# Crystals of space group Cmmm: band gap, volume per atom, minimum optical phonon frequency and maximum zone-centre phonon frequency without LO shift

The calculations used rev-vdW-DF2 as implemented in CP2K. They were carried out for 10 crystals of space group Cmmm. The table gives the resulting band gap, volume per atom, minimum optical phonon frequency and maximum zone-centre phonon frequency without LO shift.

\begin{tabular}{lrrrr}
\hline
crystal & band gap (eV) & volume per atom (Å³) & min. optical phonon at Γ (cm⁻¹) & max. phonon at Γ, no LO shift (cm⁻¹) \\
\hline
NbAl & 0.00 & 16.9 & 160.64 & 311.93 \\
AlW & 0.00 & 15.3 & 27.70 & 352.88 \\
TaW & 0.00 & 16.8 & 137.53 & 196.16 \\
AlMo & 0.00 & 15.3 & 66.66 & 353.60 \\
TaAl & 0.00 & 16.7 & 165.15 & 302.18 \\
PbBrCl & 2.68 & 36.8 & -28.02 & 212.96 \\
K2Ca2BrCl5 & 4.29 & 31.5 & -57.73 & 286.83 \\
Rb2Ca2BrCl5 & 4.53 & 31.7 & -47.67 & 284.16 \\
SrBrCl & 4.59 & 36.2 & -26.23 & 220.27 \\
Cs2Ca2BrCl5 & 4.96 & 32.4 & 13.92 & 266.89 \\
\hline
\end{tabular}

Down the group, the band gap rises steadily: K2Ca2BrCl5 4.29 eV, Rb2Ca2BrCl5 4.53 eV, Cs2Ca2BrCl5 4.96 eV. The table shows a tendency. A larger band gap usually comes with a larger volume per atom. Rb2Ca2BrCl5 does not fit this pattern when set beside PbBrCl. Its band gap is larger, 4.53 eV against 2.68 eV. Its volume per atom is smaller, 31.7 Å³ against 36.8 Å³. Taken together, the 5 crystals that contain chlorine average 4.21 eV in band gap. The remaining crystals average 0.00 eV. In the table, a minus sign marks a frequency as imaginary. Any imaginary frequency means the structure is not stable as given. Limitation: the calculations say nothing about whether the crystals can be made. Some exist only on paper.